## Effective hole mass, effective electron mass and elastic constant C12 of crystals of three elements: calculated values

For each of 10 crystals of three elements, the table gives the effective hole mass, effective electron mass and elastic constant C12 as calculated with rev-vdW-DF2 in CP2K.

| crystal | hole mass (mₑ) | electron mass (mₑ) | C12 (GPa) |
|---|---|---|---|
| WMoSe4 (P-6m2) | 0.93 | 0.6 | 39.5 |
| WMoS4 (P-6m2) | 0.72 | 0.6 | 56.5 |
| LiGaS2 (I-42d) | 0.58 | 0.3 | 29.6 |
| SnSeS (P3m1) | 0.57 | 0.3 | 29.3 |
| Al2SeS (P-6m2) | 0.49 | 0.7 | 27.0 |
| Al5As3P2 (R3m) | 0.31 | 0.3 | 44.7 |
| SrAs2C (R-3m) | 0.20 | 0.2 | 23.1 |
| Cd2SeS (P-4m2) | 0.19 | 0.1 | 32.6 |
| GeSb2Se4 (R3m) | 0.16 | 0.2 | 24.6 |
| BaLiSb (P-6m2) | 0.15 | 0.1 | 16.7 |

At the top of the elastic constant C12 range is WMoS4 with 56.5 GPa, and at the bottom is BaLiSb with 16.7 GPa. Where the elastic constant C12 is higher, the effective hole mass is mostly larger too. Al5As3P2 does not follow this: its elastic constant C12 is higher than that of LiGaS2 (44.7 GPa against 29.6 GPa), yet its effective hole mass is smaller (0.31 mₑ against 0.58 mₑ).